### Calculated mean nearest-neighbour distance and surface energy of films with (001) faces

For 11 films with (001) faces, we calculated the mean nearest-neighbour distance and surface energy with PET-OMAD-S+D3(BJ), using UPET 0.3.1, and gathered the results in the table.

| crystal | crystal structure | film | mean nearest-neighbour distance (Å) | surface energy (J/m²) |
|---|---|---|---|---|
| Sc2GaN3(001) | I4/mmm | 13.2 Å | 2.11 | 1.73 |
| LaNbO4(001) | I4_1/a | 11.5 Å | 1.95 | 0.70 |
| Al2Fe(001) | I4/mmm | 12.7 Å | 2.44 | 1.97 |
| ZrGeO4(001) | I4_1/a | 7.9 Å | 1.83 | 1.46 |
| LiF(001) | rock salt | 10.0 Å | 1.97 | 0.72 |
| LiCl(001) | rock salt | 12.8 Å | 2.45 | 0.40 |
| TaVO5(001) | P2_1/m | 12.4 Å | 1.80 | 0.93 |
| WMo2Si6(001) | C222 | 19.7 Å | 2.50 | 2.74 |
| Ta2ZnO6(001) | C2 | 17.5 Å | 1.87 | 1.69 |
| MgS(001) | rock salt | 7.8 Å | 2.52 | 0.81 |
| Ir2SbAsS2(001) | P2_1 | 5.9 Å | 2.35 | 1.82 |

MgS(001) has the largest mean nearest-neighbour distance in the table, at 2.52 Å, and TaVO5(001) the smallest, at 1.80 Å. In this table, mean nearest-neighbour distance and surface energy show no clear connection. A similar mean nearest-neighbour distance does not guarantee a similar surface energy. WMo2Si6(001) and MgS(001) are close in mean nearest-neighbour distance (2.50 Å and 2.52 Å) yet differ clearly in surface energy (2.74 J/m² and 0.81 J/m²).